**Crystals that contain nitrogen: bulk modulus and volume per atom**

For 10 crystals that contain nitrogen, the table gives the bulk modulus and volume per atom. These are calculated values, obtained with SevenNet-l3i5 in SevenNet.

| crystal | structure | bulk modulus (GPa) | volume per atom (Å³) |
|---|---|---|---|
| Y2ScGaN4 | I4/mmm | 171.3 | 13.055 |
| Sc2AlInN4 | Cmmm | 199.0 | 11.148 |
| Al3InP2N2 | R3m | 88.8 | 16.240 |
| Ti7NbN8 | C2/m | 298.4 | 9.790 |
| YSc2N3 | P2_1/m | 178.2 | 12.661 |
| InN | NiAs type | 174.6 | 13.569 |
| Sc3In2N5 | I4/mmm | 190.5 | 12.135 |
| ZrTiNb2N4 | P4mm | 233.6 | 11.014 |
| HfMoCN | P4/mmm | 279.7 | 11.381 |
| AlGa2BAs2N2 | Pc | 73.6 | 14.982 |

There is a general tendency for a higher bulk modulus to go with a smaller volume per atom. Do not expect it to hold for every pair. Al3InP2N2 runs against this trend. Its bulk modulus is higher than that of AlGa2BAs2N2 (88.8 GPa against 73.6 GPa), yet its volume per atom is larger (16.240 Å³ against 14.982 Å³). Of all entries, Ti7NbN8 has the highest bulk modulus (298.4 GPa) and AlGa2BAs2N2 has the lowest bulk modulus (73.6 GPa). Among these crystals, 3 contain aluminium. Their mean bulk modulus is 120.5 GPa, while the rest have a mean bulk modulus of 218.0 GPa.